**Calculated minimum direct gap, mean nearest-neighbour distance and density of crystals of four elements**

For 11 crystals of four elements, I calculated the minimum direct gap, mean nearest-neighbour distance and density with PBEsol in Quantum ESPRESSO. The results are in the table below. The mean atomic mass in the table is not a result of the calculations. It follows directly from the formula.

| crystal | minimum direct gap (eV) | mean nearest-neighbour distance (Å) | density (g/cm³) | mean atomic mass (u) |
|---|---|---|---|---|
| Zr2SiGeO8 (Pmmm) | 1.40 | 1.923 | 5.23 | 34.3 |
| Ca2VBO6 (R3) | 2.91 | 1.690 | 3.48 | 23.8 |
| Ti2TlSbO6 (Amm2) | 1.99 | 1.970 | 6.84 | 51.8 |
| InCd2CuS4 (I-42m) | 0.24 | 2.369 | 4.88 | 66.4 |
| MgBeCdS3 (P3m1) | 2.05 | 2.285 | 3.30 | 40.3 |
| CaLaScO4 (I4mm) | 2.37 | 2.020 | 4.75 | 41.1 |
| AlGaTlP3 (P3m1) | 0.50 | 2.393 | 4.88 | 65.7 |
| ScAl2InN4 (Cm) | 2.39 | 1.944 | 4.46 | 33.7 |
| BaZnAsF (P4/nmm) | 0.21 | 2.594 | 5.92 | 74.2 |
| Ba2NiPtO6 (P3m1) | 1.05 | 2.083 | 7.35 | 62.4 |
| K3NaCr2O8 (P-3m1) | 3.00 | 1.912 | 2.83 | 26.6 |

Crystals with a higher mean atomic mass tend, on the whole, to have a larger mean nearest-neighbour distance as well. For Ti2TlSbO6 and MgBeCdS3 the tendency is reversed. The mean atomic mass is 51.8 u for Ti2TlSbO6 and 40.3 u for MgBeCdS3, while the mean nearest-neighbour distance is 1.970 Å and 2.285 Å, so that the mean nearest-neighbour distance of Ti2TlSbO6 is smaller despite its higher mean atomic mass. The mean nearest-neighbour distance is largest for BaZnAsF and smallest for Ca2VBO6, at 2.594 Å and 1.690 Å.